# Minimum direct gaps of crystals of two elements

We calculated the minimum direct gaps of 8 crystals of two elements with PBE, using VASP. The table collects the results. All structures were first relaxed with LDA. The calculations here then started from them. Mean atomic mass is given for reference. It is determined by the formula, not computed.

```
crystal,structure,mean atomic mass (u),minimum direct gap (eV)
SiGe7,P3m1,67.1,0.149
RuSi,P2_13,64.6,0.342
PdAs2,C2/c,85.4,0.486
ZnO,P4_2/mnm,40.7,0.837
InP,wurtzite,72.9,0.910
Ta2O5,I4/mmm,63.1,1.728
SiO2,I-42d,20.0,5.994
LiF,rock salt,13.0,9.986
```

Crystals with a higher mean atomic mass mostly have a smaller minimum direct gap. PdAs2 and SiGe7 go against this. PdAs2 has the higher mean atomic mass, 85.4 u to 67.1 u, while its minimum direct gap of 0.486 eV is larger than the 0.149 eV of SiGe7. The minimum direct gap ranges from 0.149 eV for SiGe7 up to 9.986 eV for LiF.